The following table contains calculated values of the density and volume per atom for 17 crystals of three elements. The calculations were carried out in GPAW 26.7.0 with LDA.

```
crystal          structure  density (g/cm³)  volume per atom (Å³)
PdPt5Ge3              Amm2            16.25                14.758
Ti2FeRe             P4/mmm            10.53                13.312
Nb6AlSn               Pm-3             8.52                17.138
LaAgSb2             P4/nmm             8.21                24.792
Hg4Te3S              P-43m             8.17                30.930
HfGeO3    cubic perovskite             7.58                13.109
ZnIn2O4             spinel             6.98                12.197
Ge5SnN8               R-3m             6.85                10.286
SiPbC2               P-6m2             6.21                17.339
SrAl2Ag2            I4/mmm             5.66                20.984
SrFe2P2             I4/mmm             5.62                15.429
In3As2P              I-4m2             5.52                26.356
Al2BiAs                R3m             5.30                26.468
In2BP3               I-4m2             4.72                19.532
Zn4SeS3               P3m1             4.72                19.208
BaMg2As2             P-3m1             4.34                25.689
ScAlN2              P4/mmm             4.30                 9.652
```

- The lowest density is obtained for ScAlN2, with 4.30 g/cm³, and the highest for PdPt5Ge3, with 16.25 g/cm³.
- No consistent connection is found between the density and the volume per atom of the crystals listed.
- Mean atomic mass in u, divided by volume per atom in Å³, gives the density once the factor 1.6605 is applied for conversion to g/cm³.
- For SrFe2P2 and In3As2P, the density is almost equal (5.62 g/cm³ and 5.52 g/cm³), while the volume per atom is clearly not (15.429 Å³ and 26.356 Å³).

Slightly too small volumes, and therefore slightly too high densities, are usual for LDA.